**Mean nearest-neighbour distance and Debye temperature across crystals of four elements**

For 6 crystals of four elements I calculated the mean nearest-neighbour distance and Debye temperature with PET-OMat-S, using UPET 0.3.1, and collected the results in the table below.

| crystal | mean nearest-neighbour distance (Å) | elastic Debye temperature (K) |
|---|---|---|
| Ta2Nb2CN3 (P3m1) | 2.2115 | 620.8 |
| HfVCN (R3m) | 2.1616 | 575.5 |
| Zr2Hf2CN3 (C2/m) | 2.2792 | 544.1 |
| HfNiRu2Si4 (Pm) | 2.3687 | 379.2 |
| Ti3TaNb4Ru8 (P4mm) | 2.6873 | 369.7 |
| Pd3Pt2IrGe3 (Pm) | 2.5166 | 242.0 |

In this set, Ti3TaNb4Ru8 has the largest mean nearest-neighbour distance, 2.6873 Å, and HfVCN the smallest, 2.1616 Å. On the whole, mean nearest-neighbour distance and Debye temperature move in opposite directions here. Where the mean nearest-neighbour distance is larger, the Debye temperature is usually lower. Compare Ta2Nb2CN3 with HfVCN. Although Ta2Nb2CN3 has the larger mean nearest-neighbour distance, 2.2115 Å against 2.1616 Å, its Debye temperature of 620.8 K is higher than that of HfVCN, 575.5 K.